Table entries give the density and mean nearest-neighbour distance for 14 crystals of space group Pmm2 that contain oxygen. These values come from PET-OMat-S calculations carried out in UPET 0.3.1. The mean atomic mass requires no calculation of the crystal. It is fixed by the composition.

```
crystal       density (g/cm³)  mean atomic mass (u)  mean nearest-neighbour distance (Å)
TaFePb2O6                 9.3                  74.7                                 2.06
TiSnPb2O6                 7.6                  67.7                                 2.04
Ta2O5                     8.2                  63.1                                 1.95
Li2AgAuPd2O4              7.7                  59.6                                 2.07
LiHf2InO6                 6.6                  57.5                                 2.01
ZrHf2NbO8                 8.3                  55.8                                 2.07
BaTi2PbO6                 6.7                  53.6                                 2.03
Ba2NbFeO6                 6.2                  51.9                                 2.16
ScTiSb2O6                 5.1                  43.2                                 1.99
TiAlSb2O6                 5.4                  41.4                                 1.93
Nb2O5                     4.8                  38.0                                 1.94
ZrSiGe2O6                 4.7                  36.1                                 1.87
Zn6B2C3O3                 5.0                  35.6                                 1.76
V2O5                      3.9                  26.0                                 1.79
```

The table shows a tendency for the mean atomic mass to grow as the density grows. The tendency does not hold for ZrHf2NbO8 and TiSnPb2O6. Of the two, ZrHf2NbO8 has the higher density, at 8.3 g/cm³ compared with 7.6 g/cm³. Its mean atomic mass, however, is lower: 55.8 u compared with 67.7 u.

Density is the mean atomic mass divided by the volume per atom. The atoms of TiSnPb2O6 are heavier than those of ZrHf2NbO8. They also take up more room, with 14.843 Å³ against 11.218 Å³. The gain in volume is larger than the gain in mass, so TiSnPb2O6 is the less dense of the two. Among the 3 entries that contain lead, the mean density is 7.9 g/cm³. Among the other entries, it is 6.0 g/cm³.